Crystals of three elements: maximum atomic spin moment and maximum atomic orbital moment

The table lists the maximum atomic spin moment and maximum atomic orbital moment of 6 crystals of three elements, calculated with PBEsol+SOC in VASP 6.6.1. Before these calculations, the structures had been relaxed with r2SCAN. Unlike the other columns, the mean atomic mass is not a result of the calculations but of the formula.

```
crystal   structure  mean atomic mass (u)  max. spin moment of an atom (μB)  max. orbital moment of an atom (μB)
TiCr3N4       Pm-3m                    32                             2.481                                 0.03
ZrVO4            Pc                    34                             0.975                                 0.03
V6AlSn         Pm-3                    56                             0.168                                 0.00
Ga2Ni9Ge      P-3m1                    62                             0.195                                 0.01
MnCo5Pd2     I4/mmm                    70                             3.263                                 0.10
Hf3VCo4       Im-3m                   103                             1.559                                 0.06
```

Of all entries, MnCo5Pd2 has the largest maximum atomic orbital moment and V6AlSn the smallest: 0.10 μB and 0.00 μB. In most cases, the crystal with the larger maximum atomic orbital moment also has the larger maximum atomic spin moment. Hf3VCo4 and TiCr3N4 go against this. Hf3VCo4 has the larger maximum atomic orbital moment (0.06 μB against 0.03 μB), yet its maximum atomic spin moment is smaller: 1.559 μB against 2.481 μB.